We calculated the mean nearest-neighbour distance, formation energy and density of 7 crystals of space group P6_3/mmc with r2SCAN, using VASP, and the results are collected in the following table.

| crystal | mean nearest-neighbour distance (Å) | formation energy (eV/atom) | density (g/cm³) |
|---|---|---|---|
| HfPd3 | 2.795 | -0.90 | 13.12 |
| Ru3Ge | 2.636 | 0.14 | 11.32 |
| BaAgAs | 2.945 | -0.95 | 6.37 |
| SrAgAs | 2.865 | -0.93 | 6.01 |
| RbTaBr3 | 2.869 | -1.20 | 5.58 |
| CaAgAs | 2.793 | -0.86 | 5.51 |
| MgCrN2 | 2.027 | -0.83 | 5.06 |

The formation energy is highest for Ru3Ge (0.14 eV/atom) and lowest for RbTaBr3 (-1.20 eV/atom). The formation energy tends to be lower where the mean nearest-neighbour distance is larger, although the trend is not strict. Not all crystals follow this pattern. The mean nearest-neighbour distance is larger for Ru3Ge (2.636 Å) than for MgCrN2 (2.027 Å), whereas the formation energy of Ru3Ge (0.14 eV/atom) is higher than that of MgCrN2 (-0.83 eV/atom). Descending the group, the formation energy declines steadily (CaAgAs -0.86 eV/atom, SrAgAs -0.93 eV/atom, BaAgAs -0.95 eV/atom).